Results for point defects in crystals that contain strontium: change in volume per atom and distance to the site's neighbours

We calculated the change in volume per atom and distance to the site's neighbours of 12 point defects in crystals that contain strontium with PET-OMat-S, running UPET 0.3.1, and the values are set out in the table below.

| crystal | crystal structure | defect | change in volume (%) | mean distance to neighbours (Å) |
|---|---|---|---|---|
| SrAl4O7 | C2/c | P-doped, cell of 24 atoms | 3.83 | 2.384 |
| SrAu5 | P6/mmm | 16.7% Cs | 1.70 | 3.663 |
| Sr2TiGeO6 | Fm-3m | P-doped, cell of 40 atoms | 4.84 | 2.222 |
| Sr5CdO6 | Pmmm | La-doped, cell of 24 atoms | 2.00 | 2.483 |
| SrCaTi2O6 | I-42m | Bi-doped, cell of 40 atoms | 0.64 | 2.564 |
| Sr2HfTiO6 | I4/m | In-doped, cell of 40 atoms | 2.32 | 2.134 |
| Sr2TaAlO6 | C2/m | Pb-doped, cell of 40 atoms | 4.83 | 2.131 |
| Sr2SnO4 | Cmce | P-doped, cell of 28 atoms | 5.27 | 2.556 |
| Sr2AsF | P4/mmm | Se-doped, −3% biaxial strain in the (001) plane, cell of 32 atoms | 0.03 | 3.269 |
| SrMg2As2 | P-3m1 | 25% In, −3% biaxial strain in the (0001) plane | 3.23 | 2.753 |
| SrMgCuSb2 | P3m1 | Te-doped, cell of 30 atoms | 0.61 | 2.980 |
| SrSiO3 | cubic perovskite | Sb-doped, cell of 40 atoms | 6.11 | 2.050 |

The change in volume per atom ranged from 0.03 % for Se-doped Sr2AsF to 6.11 % for Sb-doped SrSiO3. In most cases, a crystal with a larger distance to the site's neighbours than another had a smaller change in volume per atom. An exception was found in P-doped Sr2SnO4 and In-doped Sr2HfTiO6. Although the distance to the site's neighbours was larger for P-doped Sr2SnO4 (2.556 Å) than for In-doped Sr2HfTiO6 (2.134 Å), the change in volume per atom of P-doped Sr2SnO4 was larger: 5.27 % against 2.32 %. For the 8 crystals that contain oxygen, the mean change in volume per atom was 3.73 %. For the rest of the table it was 1.39 %.